# Calculated mean nearest-neighbour distance, formation energy and density for crystals that contain cadmium

For 15 crystals that contain cadmium we calculated the mean nearest-neighbour distance, formation energy and density with revPBE in SIESTA, and the table collects those values.

```
crystal	mean nearest-neighbour distance (Å)	formation energy (eV/atom)	density (g/cm³)
Mn4CdO8 (C2/m)	1.9738	-1.625	4.6
Mg3CdO4 (Pm-3m)	2.2427	-2.212	4.6
MgZnCd4O6 (Cm)	2.2572	-1.250	6.9
BeCd2HgS4 (Pm)	2.3641	-0.578	5.0
BeCd2HgSe4 (Pm)	2.4980	-0.526	5.7
InCd2N (Cmcm)	2.4996	0.362	6.9
GaInCdSe4 (I-4)	2.5583	-0.642	4.9
Mg2ZnCdSe4 (Pm)	2.5772	-0.973	4.1
Zn3Cd2Te3Se2 (Cm)	2.6102	-0.492	5.3
Cd6TeS5 (P3m1)	2.6166	-0.610	4.7
CdSnSeS (Pmm2)	2.7182	-0.405	4.2
Cd2Hg3Te3Se2 (Cm)	2.7597	-0.400	6.6
Cd2SeS (P-6m2)	2.8237	-0.524	6.1
LiY3Cd2Pd2 (R-3m)	2.9051	-0.318	6.0
ScCd2Ru (Heusler)	2.9183	0.015	8.0
```

The formation energy spans from -2.212 eV/atom for Mg3CdO4 up to 0.362 eV/atom for InCd2N. Now compare formation energy with mean nearest-neighbour distance: crystals with a higher formation energy mostly have a larger mean nearest-neighbour distance too.

If you compare InCd2N with Cd2SeS, it goes against the trend. InCd2N has the higher formation energy (0.362 eV/atom against -0.524 eV/atom), and still its mean nearest-neighbour distance (2.4996 Å) is smaller than that of Cd2SeS (2.8237 Å). For the formation energy, the 3 crystals that contain oxygen give a mean of -1.696 eV/atom, and all the others a mean of -0.424 eV/atom.

With revPBE, volumes usually come out slightly larger than measured ones, which makes the densities slightly too low.